## Overview of lattice parameter a, elastic constant C12 and formation energy in crystals of space group P4/nmm that contain germanium

Here you will find 14 crystals of space group P4/nmm that contain germanium together with their lattice parameter a, elastic constant C12 and formation energy. Every value comes from a MACE-MPA-0 calculation run in MACE.

| crystal | a (Å) | C12 (GPa) | formation energy (eV/atom) |
|---|---|---|---|
| NiWGe | 3.46 | 262.1 | 0.0189 |
| TaRuGe | 3.85 | 198.8 | -0.1334 |
| PdRuGe | 3.85 | 106.8 | -0.1723 |
| PdMoGe | 3.76 | 143.2 | -0.2064 |
| Pd2IrRuGe2 | 3.91 | 109.0 | -0.2098 |
| PdIrGe | 3.95 | 127.5 | -0.2645 |
| CoPd2IrGe2 | 3.80 | 146.1 | -0.2766 |
| TaPtGe | 3.96 | 116.9 | -0.3450 |
| Pd2PtIrGe2 | 3.91 | 139.6 | -0.3517 |
| SrGeN2 | 3.84 | 136.0 | -0.4229 |
| BaIrGe | 4.25 | 17.2 | -0.5796 |
| ZrNiGe2 | 3.81 | 85.2 | -0.5926 |
| TiNiGe | 3.67 | 107.0 | -0.6135 |
| HfNiGe | 3.84 | 88.5 | -0.6943 |

Among the crystals in the table, NiWGe has the highest elastic constant C12 at 262.1 GPa, and BaIrGe has the lowest at 17.2 GPa. On the whole, elastic constant C12 and formation energy rise together here: a higher elastic constant C12 usually comes with a higher formation energy.

The trend does not hold for Pd2PtIrGe2 and PdRuGe. Pd2PtIrGe2 has a higher elastic constant C12 than PdRuGe (139.6 GPa and 106.8 GPa). Its formation energy of -0.3517 eV/atom is still lower than the -0.1723 eV/atom of PdRuGe. Similar elastic constant C12 does not guarantee similar formation energy: Pd2IrRuGe2 has 109.0 GPa and -0.2098 eV/atom, while TiNiGe has 107.0 GPa and -0.6135 eV/atom.